**Crystals of space group Im-3m: calculated volume per atom and density**

We report the volume per atom and density of 9 crystals of space group Im-3m, calculated at the PBEsol level with CP2K. The mean atomic mass comes from the formula alone and needs no calculation.

```
crystal,volume per atom (Å³),density (g/cm³),mean atomic mass (u)
Cs4Cd3PbBr12,35.6,4.8,101.75
W3Sb7,22.6,10.3,140.38
Mo3Sb7,22.5,8.4,114.02
V3Sb7,22.0,7.6,100.51
Zr4Ir7Ge6,16.1,13.0,126.25
Zr4Ni7Ge6,14.5,8.2,71.27
InNi4Ge3,13.5,8.7,70.94
Ta4Co7Ge6,13.2,11.6,92.48
AlNi4Ge3,12.5,8.0,59.96
```

Among these crystals, Cs4Cd3PbBr12 has the largest volume per atom (35.6 Å³) and AlNi4Ge3 the smallest (12.5 Å³). Crystals with a higher mean atomic mass tend to have a larger volume per atom as well. Zr4Ir7Ge6 and Cs4Cd3PbBr12 go against this trend: Zr4Ir7Ge6 has the higher mean atomic mass of the two (126.25 u against 101.75 u), yet its volume per atom is smaller (16.1 Å³ against 35.6 Å³). Cs4Cd3PbBr12 and V3Sb7 have nearly the same mean atomic mass (101.75 u and 100.51 u) but clearly different volumes per atom (35.6 Å³ and 22.0 Å³).